### Films that contain gallium: surface energy and minimum direct gap

This table covers 8 films that contain gallium. For each, it gives the surface energy and minimum direct gap, calculated with PBEsol in VASP.

| crystal | crystal structure | film | surface energy (J/m²) | minimum direct gap (eV) |
|---|---|---|---|---|
| GaAlAs2(11-20) | P3m1 | 4.0 Å | 0.595 | 1.873 |
| AlGaInSb3(010) | Imm2 | 4.4 Å | 0.453 | 0.828 |
| GaP(110) | zinc blende | 3.9 Å | 0.700 | 1.996 |
| GaAlN2(11-20) | P3m1 | 9.4 Å | 2.130 | 2.312 |
| Ga2O3(10-11) | R-3c | 4.1 Å | 1.430 | 2.347 |
| Al5GaN6(10-10) | P31m | 14.1 Å | 2.414 | 2.950 |
| Ga4InSb5(11-20) | R3m | 8.8 Å | 0.501 | 0.905 |
| GaBiO3(11-20) | R3c | 8.3 Å | 1.023 | 2.304 |

The minimum direct gap ranges from 0.828 eV for AlGaInSb3(010) to 2.950 eV for Al5GaN6(10-10). A trend links the two properties. When the minimum direct gap is larger, the surface energy is usually higher as well. Ga2O3(10-11) and GaAlN2(11-20) go against this trend. The minimum direct gap of Ga2O3(10-11) is larger (2.347 eV against 2.312 eV). Yet its surface energy is lower: 1.430 J/m² against 2.130 J/m².